For 8 crystals that contain copper, the density, elastic constant C12 and elastic constant C44 were computed with r2SCAN using the unnamed code, and the results are collected in the following table.

```json
[
  {"crystal": "Ta2CuRu", "structure": "I4/mmm", "density (g/cm³)": 14.38, "C12 (GPa)": 231, "C44 (GPa)": 109},
  {"crystal": "Zn2CuAu", "structure": "Heusler", "density (g/cm³)": 11.49, "C12 (GPa)": 136, "C44 (GPa)": 65},
  {"crystal": "AlCu2Pt", "structure": "P-3m1", "density (g/cm³)": 10.81, "C12 (GPa)": 131, "C44 (GPa)": 60},
  {"crystal": "Cu3Ag3Sn2", "structure": "P-6m2", "density (g/cm³)": 9.42, "C12 (GPa)": 83, "C44 (GPa)": 42},
  {"crystal": "AlCuAg", "structure": "P3m1", "density (g/cm³)": 7.44, "C12 (GPa)": 97, "C44 (GPa)": 34},
  {"crystal": "CuBiO2", "structure": "R-3m", "density (g/cm³)": 7.35, "C12 (GPa)": 72, "C44 (GPa)": 9},
  {"crystal": "Ga2InCuO4", "structure": "P-6m2", "density (g/cm³)": 6.74, "C12 (GPa)": 94, "C44 (GPa)": 40},
  {"crystal": "Cu2HgSiTe4", "structure": "I-42m", "density (g/cm³)": 6.42, "C12 (GPa)": 43, "C44 (GPa)": 33}
]
```

The densities range from 6.42 g/cm³ for Cu2HgSiTe4 to 14.38 g/cm³ for Ta2CuRu. When the crystals are compared in pairs, the one with the higher elastic constant C44 usually also has the higher density. A counterexample is Ga2InCuO4, whose elastic constant C44 (40 GPa) is higher than that of AlCuAg (34 GPa) but whose density (6.74 g/cm³) is lower than the value for AlCuAg (7.44 g/cm³).